Below are 15 crystals that contain tin with their estimated Vickers hardness, band gap and volume per atom. All values were calculated with PBEsol using the unnamed plane-wave code. Band gaps from PBEsol are usually smaller than measured ones.

| crystal | structure | estimated Vickers hardness (GPa) | band gap (eV) | volume per atom (Å³) |
|---|---|---|---|---|
| Si7SnC8 | Pm | 25 | 1.41 | 11.0 |
| SiGe4Sn3 | P-43m | 5 | 0.00 | 26.6 |
| SiSn | Pmm2 | 5 | 0.00 | 26.7 |
| SiGe3Sn2 | P3m1 | 5 | 0.00 | 26.0 |
| Si4SnC5 | I-4 | 24 | 1.54 | 11.3 |
| Si5Sn3 | Pmm2 | 6 | 0.00 | 24.9 |
| SiSnC2 | P3m1 | 18 | 1.58 | 13.0 |
| SiSn | Imm2 | 5 | 0.00 | 26.8 |
| SiGeSnN4 | P2_1/m | 9 | 1.75 | 13.0 |
| Si2GeSn | Fmm2 | 5 | 0.00 | 25.3 |
| Si5SnN8 | Pm | 13 | 2.94 | 11.3 |
| SiSn4 | R-3m | 4 | 0.00 | 31.6 |
| Si3Sn5 | P-43m | 5 | 0.00 | 28.8 |
| Ge5SnN8 | Pm | 10 | 1.53 | 13.0 |
| Si2Ge3SnN8 | Pm | 11 | 2.15 | 12.4 |

Where the estimated Vickers hardness is higher, the volume per atom is mostly smaller. The tendency fails for SiSnC2 and Si2Ge3SnN8. Although SiSnC2 has the higher estimated Vickers hardness (18 GPa against 11 GPa), its volume per atom is larger (13.0 Å³ against 12.4 Å³).